Below are the change in volume per atom and density of states near the Fermi level of 6 point defects in crystals that contain antimony. All values come from PBEsol calculations run in SIESTA 5.4.2.

```
crystal     crystal structure   defect  change in volume (%)  DOS within 0.4 eV of the Fermi level (states/eV per atom)
AlInSbP                  P3m1   25% Mg                  −2.8                                                      0.145
MnAuSb           half-Heusler   25% Co                  −1.9                                                      0.784
In2SbP                    R3m  14.3% S                   1.2                                                      0.114
BaPd2BiSb                Pmm2   25% Au                   1.8                                                      0.435
Na2Mn2SbAs               P4mm   25% Cu                   8.5                                                      0.529
AlInSbN                   R3m   25% Se                  10.2                                                      0.206
```

For density of states near the Fermi level, the range runs from 0.114 states/eV per atom for In2SbP with 14.3% S up to 0.784 states/eV per atom for MnAuSb with 25% Co. Across these crystals, change in volume per atom does not follow density of states near the Fermi level in any obvious way. For the rest of the table the mean density of states near the Fermi level is 0.583 states/eV per atom, whereas the 3 crystals that contain indium average 0.155 states/eV per atom.